## Crystals of space group P4/mmm: volume per atom and density

The table below gives the volume per atom and density of 15 crystals of space group P4/mmm, calculated with PBE in VASP 6.6.1.

```
crystal,volume per atom (Å³),density (g/cm³)
ScAl2Sb2As,28.2,4.1
Lu2AsN,18.7,9.8
Al2O,13.7,2.8
BeSn2S3,20.2,4.7
TaRu5,14.6,13.0
TbGa2O3,16.0,6.0
SbSe4,26.1,5.6
NaNb3,18.7,6.7
Sn5As3,24.5,6.9
LiCu,12.9,4.5
LaNb2O2,15.8,7.5
ScHBr2,27.4,3.1
Nb2H3,10.9,5.8
CsTlH2,23.2,6.1
TaSnO,21.9,8.0
```

Judged from this table, density and volume per atom are not related in any obvious manner. To obtain the density, the mean atomic mass (in u) is divided by the volume per atom (in Å³), and the result is multiplied by 1.6605 to convert it to g/cm³. Of the crystals listed, ScAl2Sb2As has the largest volume per atom (28.2 Å³) and Nb2H3 the smallest volume per atom (10.9 Å³). Although their densities are almost equal, at 6.0 g/cm³ and 6.1 g/cm³, TbGa2O3 and CsTlH2 differ clearly in volume per atom: 16.0 Å³ against 23.2 Å³. The 3 crystals that contain niobium have a mean volume per atom of 15.1 Å³, against 20.6 Å³ for the rest.